Electron affinity, band gap, surface energy and ionisation energy across films that contain cadmium

For 14 films that contain cadmium the table gives electron affinity, band gap, surface energy and ionisation energy, each value calculated at the PBE level with GPAW.

```
crystal           crystal structure    film  electron affinity (eV)  band gap (eV)  surface energy (J/m²)  ionisation energy (eV)
BeCdHgTe3(11-20)               P3m1   6.7 Å                    3.90          1.372                   0.13                   5.271
CdHgTeSe(11-20)                P3m1   6.8 Å                    4.10          1.360                   0.15                   5.456
ZnCdHgTe3(010)                 Imm2  11.4 Å                    4.16          0.936                   0.19                   5.092
ZnCd2Te3(100)                 I-4m2   9.1 Å                    3.82          1.436                   0.21                   5.252
Cd4Se3S(010)                     Cm   4.3 Å                    3.80          2.160                   0.21                   5.962
Mg2Cd3Te4Se(010)                 Cm   9.2 Å                    3.80          1.799                   0.25                   5.596
Cd2SeS(11-20)                  P3m1   6.4 Å                    4.13          1.818                   0.29                   5.948
Zn2CdSe2S(010)                   Cm   8.1 Å                    4.04          1.768                   0.29                   5.811
CdS(110)                zinc blende  16.8 Å                    4.62          1.366                   0.35                   5.987
Zn2CdSeS2(100)                 Imm2   6.0 Å                    3.94          1.863                   0.37                   5.799
MgZn2CdS4(11-20)               P3m1   9.9 Å                    3.79          2.239                   0.37                   6.024
MnCdS2(11-20)                   R3m   6.1 Å                    4.40          0.291                   0.43                   4.693
CdSnP2(11-20)                   R3m   8.5 Å                    4.57          0.560                   0.46                   5.133
CdO(110)                zinc blende  14.6 Å                    5.31          0.356                   0.69                   5.665
```

On the whole, the larger the electron affinity, the smaller the band gap, as a rule rather than without fail. Compare Cd2SeS(11-20) with BeCdHgTe3(11-20). The electron affinity is larger for Cd2SeS(11-20) (4.13 eV against 3.90 eV), but the band gap of Cd2SeS(11-20) is larger (1.818 eV against 1.372 eV). Likewise, if you compare CdS(110) with ZnCdHgTe3(010), you find that the electron affinity of CdS(110) is larger, at 4.62 eV versus 4.16 eV, but the band gap of CdS(110) (1.366 eV) is larger than that of ZnCdHgTe3(010) (0.936 eV). ZnCd2Te3(100) and MgZn2CdS4(11-20) have nearly the same electron affinity, 3.82 eV and 3.79 eV, yet their band gaps are clearly apart, at 1.436 eV and 2.239 eV. The mean band gap is 1.795 eV for the 6 crystals that contain selenium and 1.070 eV for all the rest. MgZn2CdS4(11-20) comes out with the largest band gap in the table, 2.239 eV, while MnCdS2(11-20) has the smallest, 0.291 eV.